Here we list densities of states near the Fermi level for 8 crystals of space group P3m1. The calculations used WC and were run in SIESTA. Structure relaxation was done with PBE prior to the calculations listed here. Mean atomic mass comes from the chemical formula, not from the calculations.

| crystal | mean atomic mass (u) | DOS within 0.2 eV of the Fermi level (states/eV per atom) |
|---|---|---|
| Ga2InSbP2 | 73.0 | 0.15 |
| Si3Ge2PbC2 | 57.6 | 0.17 |
| Si3GeC2 | 30.2 | 0.20 |
| GeSn2Pb3 | 155.3 | 0.22 |
| GePb3C2 | 119.7 | 0.24 |
| HfSi3Ge2C2 | 54.0 | 0.31 |
| TaW2MoN4 | 87.6 | 0.33 |
| TaSi3Ge2C2 | 54.3 | 0.36 |

The density of states near the Fermi level is highest for TaSi3Ge2C2 and lowest for Ga2InSbP2. The values are 0.36 states/eV per atom and 0.15 states/eV per atom. In this table, the density of states near the Fermi level says little about the mean atomic mass. The calculations cannot tell whether each crystal can be made. Some of them are known only from calculations.